Computed shear modulus, c-axis lattice thermal conductivity at 300 K, elastic constant C13 and lattice parameter a for a set of crystals of space group P-4m2 that contain phosphorus

We calculated the shear modulus, c-axis lattice thermal conductivity at 300 K, elastic constant C13 and lattice parameter a of 6 crystals of space group P-4m2 that contain phosphorus with PET-OMat-S in UPET. The results are collected in the table below.

| crystal | shear modulus (GPa) | c-axis lattice thermal conductivity at 300 K (W/(m K)) | C13 (GPa) | a (Å) |
|---|---|---|---|---|
| B2PN | 195 | 84.9 | 117.07 | 2.916 |
| B2SbP | 101 | 134.1 | 66.36 | 3.467 |
| Al3AsP2 | 44 | 26.6 | 56.52 | 3.946 |
| Al2AsP | 43 | 45.2 | 54.18 | 3.972 |
| Al2SbP | 35 | 27.7 | 45.37 | 4.136 |
| In3AsP2 | 29 | 22.5 | 41.22 | 4.268 |

If the crystals are sorted by lattice parameter a, their order is exactly the reverse of the order by elastic constant C13. There is no exception. The mean elastic constant C13 is 50.64 GPa for the 3 crystals that contain arsenic and 76.27 GPa for the crystals that do not. Of all crystals in the table, B2PN has the highest elastic constant C13 and In3AsP2 the lowest.